# Table: elastic constant C13 and volume per atom of crystals that contain oxygen

Calculations with MACE-MPA-0 in MACE 0.3.16 gave the elastic constant C13 and volume per atom listed here. The table holds 15 crystals that contain oxygen.

| crystal | C13 (GPa) | volume per atom (Å³) |
|---|---|---|
| Sr3BAsO3 (P6_3/mmc) | 24.6 | 19.7 |
| Rb2KTa3O9 (P3m1) | 34.9 | 13.5 |
| LiGaPb2O6 (P-31m) | 69.3 | 12.4 |
| SrTiO3 (R3m) | 55.7 | 12.4 |
| BaMgC2O6 (R-3m) | 32.9 | 12.8 |
| Ca2ZrTaO6 (P4/mmm) | 85.8 | 13.7 |
| LuScTa2O8 (I-4) | 62.1 | 11.7 |
| Ti2MnZnO6 (R3) | 108.0 | 11.1 |
| LuTiSO2 (P4/mmm) | 47.0 | 14.3 |
| HfO2 (rutile) | 148.2 | 12.7 |
| ScAlGa2O6 (P-6m2) | 83.2 | 10.9 |
| Li2BiSbO6 (R3) | 12.8 | 12.4 |
| YInCu2O4 (P-3m1) | 87.5 | 15.3 |
| ZrSnPb2O6 (P4/mmm) | 92.8 | 14.4 |
| AlInHgO4 (R3m) | 106.6 | 12.9 |

Volume per atom does not tell us much about elastic constant C13 here. There is no clear pattern. The volume per atom ranges from 10.9 Å³ for ScAlGa2O6 to 19.7 Å³ for Sr3BAsO3. BaMgC2O6 and AlInHgO4 have nearly the same volume per atom: 12.8 Å³ and 12.9 Å³. Their elastic constant C13 differs clearly: 32.9 GPa against 106.6 GPa. These calculations do not show whether all of these crystals can be made. Some exist only on paper.